**Densities of states near the Fermi level across crystals that contain oxygen**

This table holds calculated values of densities of states near the Fermi level for 11 crystals that contain oxygen. The calculations used SCAN and were run in VASP. All crystals entered the calculations in structures previously relaxed with PBEsol. No calculation was needed for the mean atomic mass, which follows from the formula. These results say nothing about whether every crystal here can be made. Some of them exist only on paper.

\begin{tabular}{lrrr}
\hline
crystal & structure & mean atomic mass (u) & DOS within 0.2 eV of the Fermi level (states/eV per atom) \\
\hline
Al2RuBiO6 & R3 & 46.0 & 0.592 \\
LiAgOs2O6 & R32 & 59.1 & 0.578 \\
Nb2Mo2CO3 & P3m1 & 54.7 & 0.493 \\
CuAuO2 & R-3m & 73.1 & 0.433 \\
La2Ti2TeO5 & P4/mmm & 58.1 & 0.401 \\
LiMoSO & R3m & 37.7 & 0.348 \\
LaTi2PbO6 & R32 & 53.8 & 0.298 \\
ZnCuO2 & P4/nmm & 40.2 & 0.298 \\
SrRuO3 & P4/mbm & 47.3 & 0.225 \\
GaTlSeO & Pmm2 & 92.3 & 0.180 \\
LaTi2SbO6 & Cm & 45.2 & 0.110 \\
\hline
\end{tabular}

In these data, the density of states near the Fermi level does not follow the mean atomic mass in any clear way. The mean atomic mass barely separates Nb2Mo2CO3 (54.7 u) from LaTi2PbO6 (53.8 u), while the density of states near the Fermi level does: 0.493 states/eV per atom against 0.298 states/eV per atom. The density of states near the Fermi level spans from 0.110 states/eV per atom for LaTi2SbO6 to 0.592 states/eV per atom for Al2RuBiO6.